The following table gathers calculated volume per atom and density for 11 elemental crystals. The calculations were performed in the unnamed plane-wave code at the BLYP+D4 level.

| crystal | structure | volume per atom (Å³) | density (g/cm³) |
|---|---|---|---|
| Ni | bcc | 10.82 | 9.0 |
| Sb | fcc | 27.41 | 7.4 |
| Cu | fcc | 11.43 | 9.2 |
| Ga | Cmcm | 18.32 | 6.3 |
| Mo | bcc | 15.67 | 10.2 |
| Nb | bcc | 18.28 | 8.4 |
| W | fcc | 16.29 | 18.7 |
| Sn | I4/mmm | 28.14 | 7.0 |
| Mg | Fm-3m | 27.57 | 1.5 |
| As | Pm-3m | 20.05 | 6.2 |
| Au | fcc | 17.89 | 18.3 |

The density ranges from 1.5 g/cm³ for Mg to 18.7 g/cm³ for W. On the whole, crystals with a higher density have a smaller volume per atom, though the tendency is not without exceptions. The tendency does not hold for W and Ni. Although the density of W is higher (18.7 g/cm³ as against 9.0 g/cm³), its volume per atom of 16.29 Å³ is larger than the 10.82 Å³ of Ni. The greater density of W comes about despite its larger volume per atom, because its atoms are heavier on average, at 183.84 u compared with 58.69 u for Ni. A similar departure is seen for Sb relative to Ga: with a density of 7.4 g/cm³ against 6.3 g/cm³, Sb has the higher value, and yet its volume per atom is larger, 27.41 Å³ compared with 18.32 Å³ for Ga. Why should Sb be denser than Ga when each of its atoms takes up more space? The answer is the mean atomic mass, 121.76 u for Sb as against 69.72 u, which more than offsets the larger volume.